I computed volume per atom, Young's modulus and Debye temperature for 9 crystals of space group Immm with PET-MAD-S 1.6, using UPET 0.3.1. The results are in the table.

```
crystal    volume per atom (Å³)  Young's modulus (GPa)  elastic Debye temperature (K)
Ba3Al2In2                  36.7                     39                         184.88
Sn3Se2S                    26.5                     43                         187.65
Cd3Se2S                    22.0                     84                         262.24
AlMo3                      15.5                    265                         466.74
TiRu3                      14.1                    258                         424.62
Y2Sc3N5                    12.7                    322                         734.90
Hf2TaC3                    11.9                    397                         504.06
HfTa2C3                    11.5                    365                         474.42
AlIn2N3                    11.2                    307                         602.08
```

Of all entries, Y2Sc3N5 has the highest Debye temperature (734.90 K) and Ba3Al2In2 the lowest (184.88 K). A higher Debye temperature tends to go with a higher Young's modulus, though not in every case. Y2Sc3N5 and Hf2TaC3 go against this. Y2Sc3N5 has the higher Debye temperature (734.90 K against 504.06 K), yet its Young's modulus is lower: 322 GPa against 397 GPa.